### Crystals that contain iron: formation energy and degree of spin polarisation near the Fermi level

The formation energy and degree of spin polarisation near the Fermi level shown here for 12 crystals that contain iron are calculated values. The unnamed code was used, with PBEsol as the method.

| crystal | structure | formation energy (eV/atom) | degree of spin polarisation (%) |
|---|---|---|---|
| FeRuTeC | Pmn2_1 | 0.426 | 36 |
| FeCo3Ni3 | R3m | 0.023 | 63 |
| FeNi2Pt2 | R-3m | 0.010 | 47 |
| FeCo2Ni3 | P4mm | -0.003 | 66 |
| Fe4Co3Pt | Cmmm | -0.004 | 58 |
| Fe6CoPt | R-3m | -0.020 | 37 |
| FeNi3Pd3Pt | P-4m2 | -0.028 | 53 |
| GaFe6Sn | P-6m2 | -0.038 | 25 |
| Al3Fe4 | I4/mmm | -0.219 | 20 |
| BaLaFe2O6 | R32 | -2.273 | 47 |
| La2GaFeO6 | P4/mmm | -2.578 | 65 |
| La2ScFeO6 | P4/mmm | -2.920 | 78 |

Among the listed crystals, the formation energy is highest for FeRuTeC, at 0.426 eV/atom, and lowest for La2ScFeO6, at -2.920 eV/atom. When the degree of spin polarisation near the Fermi level and the formation energy are compared across the table, no consistent relation is found.